The mean nearest-neighbour distance, minimum direct gap and effective electron mass given here for 11 crystals of three elements came from r2SCAN calculations run in the unnamed code.

| crystal | structure | mean nearest-neighbour distance (Å) | minimum direct gap (eV) | electron mass (mₑ) |
|---|---|---|---|---|
| LuSbO4 | I4_1/a | 1.962 | 3.054 | 0.4 |
| NaBiO3 | C2/m | 2.162 | 1.676 | 0.4 |
| Li5BrCl4 | I4/mmm | 2.526 | 6.795 | 0.4 |
| GaCuO2 | R-3m | 1.884 | 2.193 | 0.5 |
| ZrSi5N8 | R-3m | 1.841 | 2.162 | 0.5 |
| Si4Se7S | C2 | 2.253 | 2.951 | 0.5 |
| K2TeCl6 | Fm-3m | 2.778 | 2.957 | 0.6 |
| NbBiO4 | Cmmm | 2.040 | 1.680 | 0.6 |
| NaBiO3 | R-3c | 2.137 | 0.718 | 0.7 |
| Hf2TiO6 | C222 | 1.867 | 4.940 | 1.5 |
| ThZr2O6 | C2/m | 2.067 | 5.207 | 1.7 |

The minimum direct gap ranged from 0.718 eV for NaBiO3 (R-3c) to 6.795 eV for Li5BrCl4. The table showed no evident trend linking the minimum direct gap to the mean nearest-neighbour distance. Si4Se7S and K2TeCl6 had nearly the same minimum direct gap (2.951 eV and 2.957 eV) but clearly different mean nearest-neighbour distances (2.253 Å and 2.778 Å).